The electronic permittivity, maximum zone-centre phonon frequency without LO shift and lattice parameter a of crystals of space group P-42_1m that contain oxygen

For 6 crystals of space group P-42_1m that contain oxygen we compute the electronic permittivity, maximum zone-centre phonon frequency without LO shift and lattice parameter a with PBEsol, using VASP 6.6.1, and collect the results in the table below.

```
crystal,electronic relative permittivity,"max. phonon at Γ, no LO shift (cm⁻¹)",a (Å)
ZrGeO4,5.0,790.2,4.63
TiGeO4,6.2,799.6,4.50
HfTiO4,6.2,800.6,4.70
HfGeO4,4.7,811.9,4.61
HfSiO4,4.4,872.8,4.49
SiGeO4,3.9,873.1,4.32
```

The maximum zone-centre phonon frequency without LO shift spans a range from 790.2 cm⁻¹ for ZrGeO4 to 873.1 cm⁻¹ for SiGeO4. As a rule, though not without exception, the crystals with the higher electronic permittivity show the lower maximum zone-centre phonon frequency without LO shift. HfTiO4 and ZrGeO4 depart from the trend. With an electronic permittivity of 6.2, HfTiO4 exceeds ZrGeO4 (5.0), yet the maximum zone-centre phonon frequency without LO shift of HfTiO4, 800.6 cm⁻¹, is higher than that of ZrGeO4, 790.2 cm⁻¹. In the series TiGeO4 799.6 cm⁻¹, ZrGeO4 790.2 cm⁻¹, HfGeO4 811.9 cm⁻¹, one element descends its group, and the maximum zone-centre phonon frequency without LO shift rises at some steps and falls at others.